Results for sheets that contain iodine: band gap and electron affinity

Here you'll find 12 sheets that contain iodine. For each, the band gap and electron affinity were calculated with rev-vdW-DF2 in Quantum ESPRESSO 7.5.

\begin{tabular}{lrrr}
\hline
crystal & form & band gap (eV) & electron affinity (eV) \\
\hline
CdI2 & single layer & 2.34 & 4.12 \\
PbIF & single layer & 2.26 & 4.43 \\
PbI2 & 4 layers & 2.26 & 4.06 \\
TlI & 3 layers & 2.17 & 3.10 \\
SbI3 & single layer & 2.16 & 4.16 \\
InI & 2 layers & 1.77 & 3.20 \\
BiIO & 2 layers & 1.45 & 4.99 \\
GeSnPI & single layer & 1.09 & 4.32 \\
Sn2SbS2I3 & 2 layers & 0.96 & 4.56 \\
Ge2IN & 2 layers & 0.84 & 4.42 \\
TlAuI4 & single layer & 0.70 & 5.43 \\
La2GeI2 & 3 layers & 0.37 & 4.63 \\
\hline
\end{tabular}

The band gap ranges from 0.37 eV for La2GeI2 up to 2.34 eV for CdI2. Crystals with a larger band gap tend to have a smaller electron affinity.

PbIF and InI go against the trend. With 2.26 eV against 1.77 eV, PbIF has the larger band gap, yet its electron affinity of 4.43 eV is larger than the 3.20 eV of InI. With a band gap of 2.17 eV for TlI and 2.16 eV for SbI3, the two are almost level, yet their values of electron affinity differ clearly, at 3.10 eV and 4.16 eV.